The band gaps given here for 10 crystals of space group Cmmm are results of GLLB-SC calculations run in GPAW. Before these calculations, the structures were relaxed with PBE. Unlike the other columns, the mean atomic mass is not calculated but taken from the formula.

| crystal | mean atomic mass (u) | band gap (eV) |
|---|---|---|
| Si3GeO8 | 23.7 | 6.0 |
| YAl3N4 | 28.2 | 3.6 |
| TiGeO4 | 30.7 | 3.1 |
| SnSiO4 | 35.1 | 4.1 |
| Nb2O5 | 38.0 | 3.6 |
| HfSiO4 | 45.1 | 4.5 |
| HfGeO4 | 52.5 | 3.6 |
| LiTa2AgO6 | 57.3 | 4.0 |
| HfSnO4 | 60.2 | 4.6 |
| BaS2 | 67.2 | 2.9 |

The largest band gap in the table belongs to Si3GeO8, at 6.0 eV, and the smallest to BaS2, at 2.9 eV. Within this table, the mean atomic mass cannot be read from the band gap.

The 3 crystals that contain silicon have a mean band gap of 4.9 eV. The others have a mean band gap of 3.6 eV. The band gap along HfSiO4 4.5 eV, HfGeO4 3.6 eV, HfSnO4 4.6 eV shows no steady trend down the group.